Each row of the table is one of 12 films that contain bismuth, and the columns give the density of states near the Fermi level and work function. These values were obtained by calculation with PBEsol in VASP. The structures used here were relaxed beforehand with PBE, another method.

```json
[
  {"crystal": "Tl2BiAs(110)", "crystal structure": "–", "film": "9 Å, Bi at the surface", "DOS within 0.2 eV of the Fermi level (states/eV per atom)": 0.17, "work function (eV)": 4.02},
  {"crystal": "CuAuSnBi(11-20)", "crystal structure": "P3m1", "film": "6.7 Å", "DOS within 0.2 eV of the Fermi level (states/eV per atom)": 0.53, "work function (eV)": 4.53},
  {"crystal": "SnBi(11-20)", "crystal structure": "–", "film": "9 Å, Sn at the surface", "DOS within 0.2 eV of the Fermi level (states/eV per atom)": 0.64, "work function (eV)": 4.23},
  {"crystal": "NiPdBi2(11-20)", "crystal structure": "P-3m1", "film": "8.5 Å", "DOS within 0.2 eV of the Fermi level (states/eV per atom)": 0.63, "work function (eV)": 4.40},
  {"crystal": "NiBi2(001)", "crystal structure": "C2/m", "film": "21.8 Å", "DOS within 0.2 eV of the Fermi level (states/eV per atom)": 0.52, "work function (eV)": 4.09},
  {"crystal": "In3Bi2(0001)", "crystal structure": "–", "film": "14 Å, Bi at the surface", "DOS within 0.2 eV of the Fermi level (states/eV per atom)": 0.61, "work function (eV)": 4.00},
  {"crystal": "LuBi(001)", "crystal structure": "rock salt", "film": "15.5 Å", "DOS within 0.2 eV of the Fermi level (states/eV per atom)": 0.14, "work function (eV)": 4.06},
  {"crystal": "In2Bi3(11-20)", "crystal structure": "–", "film": "12 Å, In at the surface", "DOS within 0.2 eV of the Fermi level (states/eV per atom)": 0.60, "work function (eV)": 3.82},
  {"crystal": "Fe2CuAuBi2(001)", "crystal structure": "–", "film": "8 Å, Bi at the surface", "DOS within 0.2 eV of the Fermi level (states/eV per atom)": 1.12, "work function (eV)": 3.90},
  {"crystal": "CuAuSn4Bi4(100)", "crystal structure": "C2", "film": "13.2 Å", "DOS within 0.2 eV of the Fermi level (states/eV per atom)": 0.45, "work function (eV)": 4.16},
  {"crystal": "HfPdBi(110)", "crystal structure": "I4mm", "film": "7.2 Å", "DOS within 0.2 eV of the Fermi level (states/eV per atom)": 0.97, "work function (eV)": 4.00},
  {"crystal": "GeBi(11-20)", "crystal structure": "–", "film": "9 Å, Ge at the surface", "DOS within 0.2 eV of the Fermi level (states/eV per atom)": 0.39, "work function (eV)": 4.38}
]
```

If you look for a link between work function and density of states near the Fermi level here, you will not find a clear one.